**Effective hole mass and formation energy across a set of crystals that contain sulfur**

Calculations with PBEsol in VASP provide the effective hole mass and formation energy of the 10 crystals that contain sulfur gathered in the table below.

| crystal | structure | hole mass (mₑ) | formation energy (eV/atom) |
|---|---|---|---|
| B2S3 | P3_121 | 2.171 | -0.2987 |
| Al2Cu2Te3S | C2 | 0.287 | -0.4009 |
| Zn5PbSe3S3 | Cm | 0.640 | -0.6069 |
| ZnInCdCuS4 | I-4 | 0.336 | -0.6084 |
| Ta3VS10 | Pm | 1.531 | -0.6200 |
| Zn4TeSeS2 | Cm | 0.299 | -0.6238 |
| MgCd4HgSe3S3 | Cm | 0.245 | -0.6313 |
| Zn6CdHgS8 | P3m1 | 0.452 | -0.6851 |
| MgCd2Se2S | Cmc2_1 | 0.380 | -0.8191 |
| SrMoS4 | I4_1/a | 1.135 | -0.9298 |

Among these crystals the effective hole mass is largest for B2S3, at 2.171 mₑ, and smallest for MgCd4HgSe3S3, at 0.245 mₑ. In this table the formation energy does not follow the effective hole mass in any evident manner. A mean effective hole mass of 0.353 mₑ is found for the 4 crystals that contain cadmium, and of 1.010 mₑ for the rest.